**Crystals of space group Cm, calculated shear modulus and formation energy**

The table lists the shear modulus and formation energy of 9 crystals of space group Cm, calculated with rVV10 in the unnamed plane-wave code. Unlike the other columns, the mean atomic mass comes from the formula alone.

| crystal | shear modulus (GPa) | formation energy (eV/atom) | mean atomic mass (u) |
|---|---|---|---|
| NbMoS4 | 32 | -1.0635 | 52.85 |
| W4TeSe7 | 33 | -0.3896 | 117.98 |
| Bi2TeSe2 | 16 | -0.3149 | 140.70 |
| AlGa2InO6 | 47 | -2.1028 | 37.72 |
| AsP3Te6 | 15 | 0.1313 | 93.34 |
| Ga4Te2SeS | 15 | -0.4679 | 80.64 |
| CrW2MoO12 | 42 | -2.0669 | 44.23 |
| Sb4TeSe5 | 22 | -0.2370 | 100.95 |
| Ga2SeS | 19 | -0.6495 | 62.62 |

As a rule, the shear modulus is lower where the formation energy is higher. Against this, Sb4TeSe5 has a higher formation energy than Ga4Te2SeS (-0.2370 eV/atom against -0.4679 eV/atom) but a higher shear modulus (22 GPa against 15 GPa). Of the crystals, 5 contain tellurium. Their mean shear modulus is 20 GPa, against 35 GPa for the rest.